### Values of electron affinity and band gap for a set of sheets that contain sulfur

All values in the table come from vdW-DF-C09 calculations in SIESTA, and they cover the electron affinity and band gap of 6 sheets that contain sulfur.

```
crystal           form  electron affinity (eV)  band gap (eV)
Sn3Se2S4  single layer                    5.42           0.92
ZrHf2S6       2 layers                    5.32           0.93
GeS           2 layers                    3.60           1.27
InS           2 layers                    4.64           1.44
In2SeS    single layer                    4.49           1.82
GaS           3 layers                    3.77           1.89
```

Crystals with a larger band gap mostly have a smaller electron affinity, though not in every case. Compare In2SeS with GeS. The band gap of In2SeS is larger (1.82 eV against 1.27 eV), and still its electron affinity of 4.49 eV is larger than that of GeS, which is 3.60 eV. Sn3Se2S4 has the largest electron affinity in the table, at 5.42 eV, and GeS the smallest, at 3.60 eV.